## Elastic constant C44, volume per atom and electronic permittivity calculated for crystals that contain niobium

The table contains 13 crystals that contain niobium together with their elastic constant C44, volume per atom and electronic permittivity, which were calculated with PBEsol in VASP.

| crystal | structure | C44 (GPa) | volume per atom (Å³) | electronic relative permittivity |
|---|---|---|---|---|
| Li2TaNbO6 | R-3 | 111 | 10.575 | 5.91 |
| Rb2TaNbO6 | Fm-3m | 107 | 13.060 | 6.30 |
| K2TaNbO6 | Fm-3m | 97 | 12.687 | 5.99 |
| ScNbSiGeO8 | I-4m2 | 94 | 10.796 | 4.87 |
| BaNaNbSnO6 | F-43m | 83 | 13.160 | 4.75 |
| BaNaHfNbO6 | F-43m | 83 | 13.315 | 5.11 |
| Li3NbO4 | I-42m | 47 | 11.311 | 3.23 |
| TaNbV2O10 | P4 | 40 | 13.193 | 5.61 |
| LaNbSiGeO8 | I-4m2 | 33 | 12.279 | 4.72 |
| NbBiO4 | I4_1/amd | 26 | 15.543 | 5.29 |
| NbAg3S4 | P-43m | 9 | 26.069 | 5.30 |
| Li3NbTe3Se | R3m | 8 | 33.047 | 4.50 |
| CsNbF6 | R-3 | 4 | 18.272 | 2.25 |

Crystals with a larger volume per atom tended to have a lower elastic constant C44. This did not hold for BaNaHfNbO6 and LaNbSiGeO8. The volume per atom of BaNaHfNbO6 was larger, 13.315 Å³ against 12.279 Å³, yet its elastic constant C44 was higher, 83 GPa against 33 GPa. Another exception was Rb2TaNbO6 compared with Li3NbO4. With 13.060 Å³, Rb2TaNbO6 had the larger volume per atom (against 11.311 Å³ for Li3NbO4), yet we obtained a higher elastic constant C44 for Rb2TaNbO6, 107 GPa against 47 GPa. Although the volume per atom of BaNaHfNbO6 (13.315 Å³) was very close to that of TaNbV2O10 (13.193 Å³), the elastic constant C44 was clearly different: 83 GPa for BaNaHfNbO6 and 40 GPa for TaNbV2O10. Whether each of these crystals can be made was not shown by these calculations, and a few of them exist only on paper.